Crystals that contain oxygen: elastic constant C13, maximum zone-centre phonon frequency without LO shift and elastic constant C33

MACE calculations at the MACE-MPA-0+D3(BJ) level gave the elastic constant C13, maximum zone-centre phonon frequency without LO shift and elastic constant C33 of 12 crystals that contain oxygen shown in the table.

```json
[
  {"crystal": "ZnSnO3", "structure": "R3m", "C13 (GPa)": 137.6, "max. phonon at Γ, no LO shift (cm⁻¹)": 549, "C33 (GPa)": 177.2},
  {"crystal": "NaLaZr2O6", "structure": "P4/mmm", "C13 (GPa)": 108.9, "max. phonon at Γ, no LO shift (cm⁻¹)": 789, "C33 (GPa)": 335.1},
  {"crystal": "Cd2GeSnO6", "structure": "R3", "C13 (GPa)": 100.9, "max. phonon at Γ, no LO shift (cm⁻¹)": 705, "C33 (GPa)": 200.3},
  {"crystal": "LuScAl2O6", "structure": "R3", "C13 (GPa)": 82.6, "max. phonon at Γ, no LO shift (cm⁻¹)": 737, "C33 (GPa)": 170.0},
  {"crystal": "Cu2Bi2SeSO2", "structure": "P4mm", "C13 (GPa)": 67.7, "max. phonon at Γ, no LO shift (cm⁻¹)": 416, "C33 (GPa)": 109.3},
  {"crystal": "Pb2CO2", "structure": "I-4m2", "C13 (GPa)": 60.6, "max. phonon at Γ, no LO shift (cm⁻¹)": 512, "C33 (GPa)": 117.0},
  {"crystal": "Sr2InSbO6", "structure": "P4/mmm", "C13 (GPa)": 56.7, "max. phonon at Γ, no LO shift (cm⁻¹)": 733, "C33 (GPa)": 234.3},
  {"crystal": "Ba6Na2TaBiO12", "structure": "R-3", "C13 (GPa)": 47.9, "max. phonon at Γ, no LO shift (cm⁻¹)": 656, "C33 (GPa)": 147.2},
  {"crystal": "Ba6Na2BiAsO12", "structure": "R-3", "C13 (GPa)": 40.9, "max. phonon at Γ, no LO shift (cm⁻¹)": 572, "C33 (GPa)": 138.2},
  {"crystal": "ScBiSeO2", "structure": "I4mm", "C13 (GPa)": 30.9, "max. phonon at Γ, no LO shift (cm⁻¹)": 500, "C33 (GPa)": 112.2},
  {"crystal": "Na2InAgO2", "structure": "I4mm", "C13 (GPa)": 29.3, "max. phonon at Γ, no LO shift (cm⁻¹)": 495, "C33 (GPa)": 65.5},
  {"crystal": "MgSn3O4", "structure": "I4mm", "C13 (GPa)": 22.5, "max. phonon at Γ, no LO shift (cm⁻¹)": 534, "C33 (GPa)": 28.2}
]
```

- The maximum zone-centre phonon frequency without LO shift is highest for NaLaZr2O6 (789 cm⁻¹) and lowest for Cu2Bi2SeSO2 (416 cm⁻¹).
- There is a tendency for the maximum zone-centre phonon frequency without LO shift to be higher in crystals whose elastic constant C33 is higher.
- The trend is broken by ZnSnO3 and Ba6Na2TaBiO12. With 177.2 GPa, ZnSnO3 has a higher elastic constant C33 than Ba6Na2TaBiO12 with 147.2 GPa, but the maximum zone-centre phonon frequency without LO shift of ZnSnO3 (549 cm⁻¹) is lower than that of Ba6Na2TaBiO12 (656 cm⁻¹).